Below you find the density, volume per atom and Young's modulus of 10 crystals of four elements. None of these values were measured. They were calculated with PET-OMat-S in UPET 0.3.1. One column is different from the others. The mean atomic mass comes from the formula, not from the calculations.

```
crystal             density (g/cm³)  volume per atom (Å³)  Young's modulus (GPa)  mean atomic mass (u)
Hf2WMoN4 (P4mm)               13.17                  10.9                    324                 86.60
Zn4AuPd2Pt (Pmmm)             12.07                  14.9                    126                108.30
CrCo2ReP2 (Pmn2_1)            10.03                  11.5                    287                 69.67
HfTiVN3 (P-3m1)                8.76                  10.1                    344                 53.22
Ba2HgTeO6 (Fm-3m)              7.36                  15.8                     89                 69.88
Al8PtRh2Ru (C2/m)              5.77                  17.2                    165                 59.82
LaCeAl2Si2 (Imm2)              4.85                  22.2                    127                 64.86
GaIn3SbP3 (Pmm2)               4.82                  27.1                     71                 78.61
AlGaInAs3 (P3m1)               4.72                  25.6                     81                 72.72
Al3Ga3As5P (P3m1)              4.15                  23.2                    100                 57.97
```

The density is highest for Hf2WMoN4. Its value is 13.17 g/cm³. The density is lowest for Al3Ga3As5P. Its value is 4.15 g/cm³. There is a tendency in the table. Crystals with a larger volume per atom generally show a lower density. It holds for most crystals, but not necessarily for all. Be careful with this trend. For Zn4AuPd2Pt, the volume per atom is 14.9 Å³ and the density is 12.07 g/cm³. For HfTiVN3, the volume per atom is 10.1 Å³ and the density is 8.76 g/cm³. Here the larger volume per atom comes with a density that is higher. The atoms of Zn4AuPd2Pt have a mean mass of 108.30 u. For HfTiVN3, the mean mass is 53.22 u. This difference makes Zn4AuPd2Pt the denser crystal. It does so even though Zn4AuPd2Pt has the larger volume per atom. Density is simply mean atomic mass divided by volume per atom. Here is one more case that does not follow the tendency. It concerns GaIn3SbP3 and Al3Ga3As5P. GaIn3SbP3 has a larger volume per atom than Al3Ga3As5P (27.1 Å³ and 23.2 Å³). But GaIn3SbP3 has a higher density (4.82 g/cm³ and 4.15 g/cm³). Density depends on two things. One is the mean atomic mass. The other is the volume per atom. For GaIn3SbP3, the volume per atom is larger than for Al3Ga3As5P. But the mean atomic mass is also larger, 78.61 u against 57.97 u. That larger mass is why GaIn3SbP3 is the denser crystal. The table contains 4 crystals that contain aluminium. For these, the mean density comes to 4.87 g/cm³. For all others it comes to 9.37 g/cm³.